# Numerical results for crystals that contain chlorine: net spin moments per atom

The following table holds the net spin moments per atom of 7 crystals that contain chlorine. The values come from calculations in VASP with SCAN. The structures used here come from a prior relaxation with rev-vdW-DF2. Unlike the other columns, the mean atomic mass comes directly from the formula.

| crystal | net moment per atom (μB) | mean atomic mass (u) |
|---|---|---|
| VClO (P2/c) | 0.000 | 34.13 |
| CrClO (P2/c) | 0.000 | 34.48 |
| FeClO (P2/c) | 0.000 | 35.76 |
| Cr2PCl (R3m) | 2.000 | 42.60 |
| CrFeBr3Cl3 (R3) | 0.250 | 56.74 |
| Ag2ReCl6 (R-3) | 0.333 | 68.29 |
| CrWSb2Cl2 (P-6m2) | 0.674 | 91.71 |

Across the table, the mean atomic mass mostly increases with the net spin moment per atom. Compared with Ag2ReCl6, Cr2PCl has a larger net spin moment per atom (2.000 μB against 0.333 μB) but a mean atomic mass that is lower (42.60 u against 68.29 u). This pair runs against the tendency.